Table of maximum zone-centre phonon frequency without LO shift, density and volume per atom for crystals of space group P3m1 that contain sulfur

The table holds the maximum zone-centre phonon frequency without LO shift, density and volume per atom of 10 crystals of space group P3m1 that contain sulfur. All values are my own calculations with PET-OMat-S, run in UPET 0.3.1.

| crystal | max. phonon at Γ, no LO shift (cm⁻¹) | density (g/cm³) | volume per atom (Å³) |
|---|---|---|---|
| NaLiS2 | 450.1 | 1.980 | 19.7 |
| Mg4CdS5 | 385.7 | 2.593 | 23.7 |
| Mg3Cd3SeS5 | 365.1 | 3.564 | 25.2 |
| LaYS3 | 278.8 | 4.268 | 25.2 |
| Mg2Pb2SeS3 | 332.6 | 4.430 | 29.9 |
| Mg2HgTe2S | 332.2 | 4.757 | 31.2 |
| ZnCd5Se3S3 | 296.5 | 4.926 | 27.0 |
| Zn2Hg2SeS3 | 311.6 | 6.028 | 24.3 |
| Mg2Hg4Te3S3 | 263.3 | 6.038 | 30.5 |
| Pb3TeSeS | 173.0 | 7.755 | 30.7 |

On the whole, the density is lower where the maximum zone-centre phonon frequency without LO shift is higher. Mg2HgTe2S does not fit this: its maximum zone-centre phonon frequency without LO shift is higher than that of LaYS3 (332.2 cm⁻¹ against 278.8 cm⁻¹), yet its density is higher (4.757 g/cm³ against 4.268 g/cm³). Of all entries, NaLiS2 comes out with the highest maximum zone-centre phonon frequency without LO shift (450.1 cm⁻¹), while Pb3TeSeS has the lowest (173.0 cm⁻¹).

These results say nothing about whether each crystal can actually be made, and some exist only on paper.